**Elemental crystals: Young's modulus and elastic constant C12**

We calculated the Young's modulus and elastic constant C12 of 11 elemental crystals with PBEsol, using GPAW. The results are given in the table.

```
crystal       Young's modulus (GPa)  C12 (GPa)
Cd (hcp)                       58.6         57
Na (I4/mmm)                     7.5          8
Cs (fcc)                        2.1          2
S (P3_121)                     18.5          3
Pd (hcp)                      126.6        195
Sr (fcc)                       16.6         11
Sb (R-3m)                      73.2         28
Tl (bcc)                       20.9         36
C (P6_3/mmc)                 1148.0        108
Zn (hcp)                       81.9         63
Y (P6_3/mmc)                   65.1         28
```

- The highest Young's modulus in the table is that of C, 1148.0 GPa. The lowest is that of Cs, 2.1 GPa.
- Where the Young's modulus is higher, the elastic constant C12 is usually higher too.
- Sb and Cd go against this tendency. The Young's modulus of Sb is higher (73.2 GPa against 58.6 GPa), yet its elastic constant C12 is lower (28 GPa against 57 GPa).